# Crystals that contain lead: calculated volume per atom, density and formation energy

For 14 crystals that contain lead, the volume per atom, density and formation energy given below were computed with VASP at the r2SCAN level. Values of the mean atomic mass follow from the formula of each crystal and are not calculation results.

| crystal | structure | volume per atom (Å³) | density (g/cm³) | formation energy (eV/atom) | mean atomic mass (u) |
|---|---|---|---|---|---|
| MgPbAs2 | P3m1 | 29.2 | 5.428 | −0.2375 | 95.3 |
| Ti2SnPbO6 | P4/mmm | 12.1 | 7.081 | −2.4778 | 51.8 |
| Ba3Ge2Pb7 | C2/m | 32.5 | 8.541 | −0.4312 | 167.3 |
| Ga2PbTe4 | Cccm | 32.8 | 6.205 | −0.4171 | 122.4 |
| Hf3SnPb2O9 | P-3m1 | 13.9 | 9.627 | −2.7637 | 80.8 |
| Ca2Pb | antifluorite | 36.5 | 4.353 | −0.7045 | 95.8 |
| BeAg2PbSe4 | I-4 | 25.3 | 6.144 | −0.3692 | 93.5 |
| Zr2TiPb3O9 | Cmmm | 13.8 | 8.005 | −2.6727 | 66.4 |
| Ge7Pb | Pmm2 | 24.9 | 5.976 | 0.0922 | 89.5 |
| AgSiPb | P6_3/mmc | 21.8 | 8.720 | 0.5289 | 114.4 |
| Zr5Ge3PbC3 | P3m1 | 20.8 | 6.109 | −0.1201 | 76.4 |
| SrZr2PbO6 | Fm-3m | 14.3 | 6.650 | −3.1633 | 57.3 |
| Ti2GePbO6 | P4mm | 13.2 | 5.913 | −2.4913 | 47.2 |
| Pb4Bi2PN | Amm2 | 27.2 | 9.866 | 0.2725 | 161.5 |

Among the crystals considered, Ca2Pb has the largest volume per atom (36.5 Å³), while Ti2SnPbO6 has the smallest (12.1 Å³). Crystals with a larger volume per atom tend to have a higher mean atomic mass. A counterexample is given by Ca2Pb and Pb4Bi2PN. With a volume per atom of 36.5 Å³, Ca2Pb exceeds Pb4Bi2PN (27.2 Å³) in this respect, but its mean atomic mass, 95.8 u, is lower than the 161.5 u found for Pb4Bi2PN. Similarly, MgPbAs2 and AgSiPb depart from the trend: although the volume per atom of MgPbAs2 is larger (29.2 Å³ compared with 21.8 Å³), its mean atomic mass is lower (95.3 u versus 114.4 u). Separating the 5 crystals that contain oxygen from the rest gives mean volume per atom values of 13.5 Å³ and 27.9 Å³, respectively.